Table entries give the minimum direct gap and effective electron mass for 6 crystals that contain arsenic. These values come from PBE calculations carried out in GPAW with local orbitals. The mean atomic mass is not a calculated result. It follows directly from the chemical formula.

| crystal | structure | minimum direct gap (eV) | mean atomic mass (u) | electron mass (mₑ) |
|---|---|---|---|---|
| Ca2Mg4Bi3As | Cm | 0.4 | 87.9 | 0.049 |
| Al3SbAsP | P3m1 | 0.6 | 51.4 | 0.138 |
| Na4Au2SbAs | Amm2 | 0.4 | 85.3 | 0.147 |
| NaHgAsS3 | Cc | 1.8 | 65.8 | 0.585 |
| InHgAsS3 | Cc | 1.0 | 81.1 | 0.597 |
| Bi3AsO7 | P-1 | 2.1 | 74.0 | 0.876 |

Where the effective electron mass is larger, the minimum direct gap is mostly larger too. The tendency does not hold for Na4Au2SbAs and Al3SbAsP. Of the two, Na4Au2SbAs has the larger effective electron mass, at 0.147 mₑ compared with 0.138 mₑ. Its minimum direct gap, however, is smaller: 0.4 eV compared with 0.6 eV.